Calculated density of states near the Fermi level and Fermi velocity of crystals that contain sulfur

I used VASP 6.6.1 with r2SCAN to calculate the density of states near the Fermi level and Fermi velocity of 15 crystals that contain sulfur, and the table lists the results. I took the structures from an earlier relaxation with PBE. The mean atomic mass is fixed by the formula of each crystal and is therefore not a calculated result.

```
crystal,structure,DOS within 0.2 eV of the Fermi level (states/eV per atom),mean Fermi velocity (×10⁵ m/s),mean atomic mass (u)
CdNiS2,R3m,0.425,3.217,59
GaAuS2,C2/m,0.251,5.444,83
AuSbS2,R-3m,0.247,6.332,96
CdCuS2,P-4m2,0.800,2.915,60
SrNiSO,Pmmm,0.286,4.229,49
LiZrS2,R3m,0.370,5.300,41
FeS,zinc blende,0.730,4.665,44
ZnCuS2,P-4m2,0.673,3.252,48
TiS,NiAs type,0.584,2.739,40
MgCuS2,P-4m2,0.799,2.550,38
CdCuS2,R3m,0.583,3.709,60
CuS,P4_2/mmc,0.393,6.212,48
InAuS2,C2/m,0.260,4.842,94
ZnPbS2,P4/mmm,0.169,7.366,84
HgSbS2,R-3m,0.475,6.440,97
```

Crystals with a higher Fermi velocity mostly have a lower density of states near the Fermi level. HgSbS2 does not fit this tendency: its Fermi velocity is higher than that of InAuS2 (6.440 ×10⁵ m/s against 4.842 ×10⁵ m/s), yet its density of states near the Fermi level is higher (0.475 states/eV per atom against 0.260 states/eV per atom). Another case I found runs against the trend as well. For FeS the Fermi velocity is 4.665 ×10⁵ m/s and for CdNiS2 it is 3.217 ×10⁵ m/s, so FeS has the higher Fermi velocity. Even so, the density of states near the Fermi level of FeS, 0.730 states/eV per atom, is higher than that of CdNiS2, 0.425 states/eV per atom. The density of states near the Fermi level ranges from 0.169 states/eV per atom for ZnPbS2 to 0.800 states/eV per atom for CdCuS2 (P-4m2).